Given below are volume per atom and band gap of 15 crystals that contain oxygen, as calculated with r2SCAN using VASP.

```
crystal              volume per atom (Å³)  band gap (eV)
SiGeO4 (C222_1)                      14.3            5.1
Th2ZrO6 (P-3m1)                      13.5            4.4
Si3SnO8 (Cmmm)                        8.8            4.3
La2YAlO6 (P3m1)                      13.8            3.3
LuTaO4 (R-3m)                        11.0            3.1
Hf3TiO8 (P-4m2)                      10.7            2.8
Ba3Ti2O7 (Fmm2)                      14.4            2.6
LaCrO3 (R-3c)                        11.7            2.4
Ba3HfTi2O9 (P4/mmm)                  13.4            2.2
Mg3GeO4 (Cmmm)                       10.4            2.0
Ba2NbInO6 (P4/mmm)                   14.5            0.4
KBaTa2O6 (Fm-3m)                     13.3            0.0
CuAsO (Pnma)                         14.8            0.0
CuO (P4_2/mmc)                       10.8            0.0
MgCd3Cu2O6 (P3m1)                    13.6            0.0
```

In this table, the volume per atom does not follow the band gap in any clear way. A mean band gap of 0.0 eV is found for the 3 crystals that contain copper, against 2.7 eV for the rest.